For 9 crystals of space group P3m1, the density and volume per atom were obtained from PBE calculations carried out with SIESTA, and the results are collected in the following table. The column for mean atomic mass follows from the formula of each crystal and does not depend on the calculations.

| crystal | mean atomic mass (u) | density (g/cm³) | volume per atom (Å³) |
|---|---|---|---|
| CdHg3Se2S2 | 117.03 | 6.99 | 27.78 |
| GaAuSe2 | 106.16 | 6.43 | 27.43 |
| AlInAsP | 61.92 | 4.09 | 25.16 |
| Zn6TeSeS4 | 60.59 | 4.56 | 22.05 |
| BaAlSiH | 48.35 | 3.77 | 21.31 |
| Zn3CS | 48.04 | 5.49 | 14.54 |
| LiLaHf3PbO9 | 68.83 | 8.00 | 14.28 |
| AlGaIn2N4 | 47.80 | 5.76 | 13.77 |
| Si5SnC6 | 27.60 | 3.96 | 11.58 |

A higher mean atomic mass is usually accompanied by a larger volume per atom in this table. An exception is LiLaHf3PbO9 compared with Zn6TeSeS4. Its mean atomic mass is higher: 68.83 u versus 60.59 u. Its volume per atom is smaller: 14.28 Å³ versus 22.05 Å³. Splitting the table into the 3 crystals that contain selenium and the remainder gives mean volumes per atom of 25.75 Å³ and 16.77 Å³, respectively.